**Computed values of bulk modulus, transverse speed of sound, elastic constant C44 and longitudinal speed of sound for crystals that contain caesium**

For 13 crystals that contain caesium, the bulk modulus, transverse speed of sound, elastic constant C44 and longitudinal speed of sound were computed at the r2SCAN level with VASP 6.6.1. The results are collected in the table.

| crystal | structure | bulk modulus (GPa) | transverse speed of sound (km/s) | C44 (GPa) | longitudinal speed of sound (km/s) |
|---|---|---|---|---|---|
| CsCdCl3 | cubic perovskite | 36 | 2.07 | 14.9 | 3.83 |
| CsSnI3 | cubic perovskite | 17 | 1.43 | 5.1 | 2.60 |
| CsGeBr3 | cubic perovskite | 26 | 1.86 | 11.8 | 3.24 |
| Cs2SnCl6 | Fm-3m | 12 | 1.37 | 8.0 | 2.44 |
| Cs2ReCl6 | Fm-3m | 13 | 1.35 | 8.4 | 2.40 |
| CsH | rock salt | 10 | 1.40 | 4.6 | 2.35 |
| CsSnCl3 | cubic perovskite | 26 | 1.79 | 6.2 | 3.45 |
| Cs2AgSbBr6 | Fm-3m | 26 | 1.49 | 8.7 | 2.92 |
| Cs2AgBiBr6 | Fm-3m | 25 | 1.41 | 8.0 | 2.79 |
| CsHgSb | P6_3/mmc | 23 | 1.44 | 10.1 | 2.55 |
| CsClO3 | R3m | 19 | 1.66 | 10.3 | 2.97 |
| CsCl | rock salt | 15 | 1.38 | 3.1 | 2.66 |
| Cs2InAgBr6 | Fm-3m | 26 | 1.53 | 10.6 | 2.96 |

Crystals with a higher bulk modulus tend to have a higher longitudinal speed of sound as well. An exception is formed by Cs2AgSbBr6 and CsClO3: the bulk modulus of Cs2AgSbBr6 (26 GPa) is higher than that of CsClO3 (19 GPa), yet its longitudinal speed of sound (2.92 km/s) is lower than that of CsClO3 (2.97 km/s). The tendency is likewise not followed by CsHgSb and CsCl. The higher bulk modulus is found for CsHgSb (23 GPa, compared with 15 GPa for CsCl), while the longitudinal speed of sound of CsHgSb, 2.55 km/s, is lower than that of CsCl, 2.66 km/s.